# Table of surface energy and ionisation energy for films that contain oxygen

I ran PBE calculations in the unnamed code for 16 films that contain oxygen, and the table collects their surface energy and ionisation energy.

```
crystal          crystal structure    film  surface energy (J/m²)  ionisation energy (eV)
MgTiO3(0001)                   R-3   4.7 Å                    1.7                    4.12
HfWO4(100)                  Pmn2_1   4.6 Å                    1.6                    2.74
HfSnO4(010)                   Cmmm  10.4 Å                    1.2                    6.96
MgZnCdO3(11-20)               P3m1   6.3 Å                    1.2                    5.16
HfO2(100)                   Pca2_1   7.9 Å                    1.1                    7.04
Sc2O3(0001)                   R-3c   7.2 Å                    1.1                    8.24
ZnAlInO4(11-20)                R3m   8.2 Å                    1.0                    6.05
MgGeO3(0001)                   R-3   4.6 Å                    0.9                    5.03
InCuO2(11-20)             P6_3/mmc   5.0 Å                    0.8                    4.66
SnO2(0001)                  P3_221   6.4 Å                    0.8                    8.02
Ba2ZnMoO6(110)               Fm-3m   8.7 Å                    0.7                    5.43
SrCu2O3(100)                  Pmmn   8.0 Å                    0.7                    4.22
MgCd2O3(11-20)                P3m1   3.5 Å                    0.6                    5.60
RbBiO2(001)                   C2/c  12.6 Å                    0.3                    4.32
V2Tl4O7(10-10)               P-3m1   5.3 Å                    0.2                    5.79
AgReO4(001)                 I4_1/a   8.7 Å                    0.2                    7.50
```

Of all entries, Sc2O3(0001) has the highest ionisation energy, at 8.24 eV, and HfWO4(100) has the lowest, at 2.74 eV. Ionisation energy does not follow surface energy in any obvious way in these data.